### Calculated change in volume per atom, distance to the site's neighbours and density of states near the Fermi level of point defects in crystals that contain silicon

We calculated the change in volume per atom, distance to the site's neighbours and density of states near the Fermi level of 16 point defects in crystals that contain silicon. The calculations used r2SCAN and were run in the unnamed code.

| crystal | crystal structure | defect | change in volume (%) | mean distance to neighbours (Å) | DOS within 0.4 eV of the Fermi level (states/eV per atom) |
|---|---|---|---|---|---|
| SiGe6Sn | R3m | C-doped, cell of 32 atoms | -3.328 | 2.1272 | 0.07 |
| PtSi | Pnma | 25% Cu | -2.531 | 2.6273 | 0.27 |
| MoSi7C8 | R3m | 12.5% N | -0.890 | 1.8922 | 0.21 |
| ZrNi2Si2 | I4/mmm | Hf-doped, cell of 25 atoms | -0.318 | 2.9676 | 0.57 |
| NiSi2 | fluorite | Mn-doped, cell of 24 atoms | -0.071 | 2.4072 | 0.22 |
| TiSi | Cmmm | W-doped, cell of 32 atoms | 0.034 | 2.7346 | 0.56 |
| Zr6Co4Si5Ge | Cm | 8.33% Sc | 0.110 | 3.0687 | 0.66 |
| Ta2Si | I4/mcm | As-doped, cell of 24 atoms | 0.488 | 2.6443 | 0.55 |
| Co2NiSi6 | I4/mmm | Cu-doped, cell of 45 atoms | 0.491 | 2.3733 | 0.20 |
| ZrTiPd2Si4 | Pm | As-doped, cell of 32 atoms | 0.661 | 2.6646 | 0.34 |
| Co3Si | P6_3/mmc | Ge-doped, cell of 24 atoms | 0.977 | 2.4584 | 1.08 |
| Nb3Si | Pm-3n | Sn-doped, cell of 32 atoms | 1.664 | 2.9485 | 1.01 |
| Si2GeSnC2 | I-4m2 | Bi-doped, cell of 30 atoms | 2.407 | 2.5159 | 0.11 |
| Ni7PdSi4Ge4 | Pm | 12.5% Pb | 2.637 | 2.6608 | 0.31 |
| CoNi4Si10 | Immm | Zn-doped, cell of 30 atoms | 3.091 | 2.4501 | 0.25 |
| Si3Ge4Sn2C | Imm2 | 25% Bi | 8.299 | 2.6914 | 0.14 |

Here the change in volume per atom and the distance to the site's neighbours seem unrelated. Neither tracks the other in a clear way.